## Crystals with the zinc-blende structure: Debye temperature and volume per atom

We calculated Debye temperature and volume per atom for 15 crystals with the zinc-blende structure. The method was optB86b-vdW. The program was VASP 6.6.1. The results are listed below.

\begin{tabular}{lrr}
\hline
crystal & elastic Debye temperature (K) & volume per atom (Å³) \\
\hline
InSb & 186.1 & 35.57 \\
CdTe & 151.8 & 35.22 \\
TaC & 366.7 & 13.98 \\
GaN & 609.7 & 11.55 \\
ScN & 492.8 & 14.43 \\
SiGe & 441.5 & 21.95 \\
AlN & 925.1 & 10.57 \\
AlSb & 279.6 & 29.80 \\
GaAs & 324.2 & 23.22 \\
GaSb & 246.9 & 29.25 \\
AlAs & 379.0 & 23.26 \\
SiC & 1142.9 & 10.46 \\
InAs & 229.6 & 28.99 \\
CdSe & 171.9 & 29.07 \\
InN & 361.0 & 15.82 \\
\hline
\end{tabular}

Where the Debye temperature is higher, the volume per atom is usually smaller. SiGe and TaC are one exception to this. The Debye temperature of SiGe is higher (441.5 K against 366.7 K). Its volume per atom is larger (21.95 Å³ against 13.98 Å³).

The tendency also fails for AlSb and InAs. AlSb has the higher Debye temperature of the two, with 279.6 K compared to 229.6 K. Its volume per atom of 29.80 Å³ is nevertheless larger than the 28.99 Å³ of InAs. The 4 crystals that contain nitrogen have a mean volume per atom of 13.09 Å³. The others have a mean of 25.52 Å³.